### Calculated volume per atom and density for crystals of four elements

For 11 crystals of four elements, the volume per atom and density given below were calculated with PBE+D3(BJ) using VASP. The mean atomic mass was obtained from the chemical formula rather than from the calculations.

```
crystal            volume per atom (Å³)  density (g/cm³)  mean atomic mass (u)
AlB5P3N3 (Cm)                      11.8             2.52                 18.00
VSn3SeS7 (P3m1)                    21.7             4.54                 59.21
Zr2VSnSe8 (P-3m1)                  23.3             5.85                 81.99
ZrHfBr6Cl2 (P1)                    31.2             4.37                 82.00
HfVSe3S (Pm)                       20.8             6.63                 83.07
WMo3Te4S4 (Pm)                     20.7             7.44                 92.53
TiW3Se7S (P3m1)                    19.8             8.29                 98.69
Sb2As2Te3Se3 (Cm)                  26.8             6.27                101.31
Pt4TeSe3S4 (P3m1)                  19.4             9.07                106.09
WMo3Te5Se3 (Pm)                    22.7             8.22                112.22
Pt3Te3Se2S (P3m1)                  21.4             9.97                128.67
```

Crystals with a higher density mostly have a higher mean atomic mass as well. WMo3Te4S4 and Sb2As2Te3Se3 go against this tendency: WMo3Te4S4 has the higher density (7.44 g/cm³ against 6.27 g/cm³), yet its mean atomic mass, 92.53 u, is lower than that of Sb2As2Te3Se3, 101.31 u. The volume per atom of Sb2As2Te3Se3 is 26.8 Å³, compared with 20.7 Å³ for WMo3Te4S4. This explains why Sb2As2Te3Se3 is less dense despite its heavier atoms, because density equals mean atomic mass divided by volume per atom. Of the crystals listed, 5 contain tellurium. Their mean density is 8.19 g/cm³, compared with 5.37 g/cm³ for the others.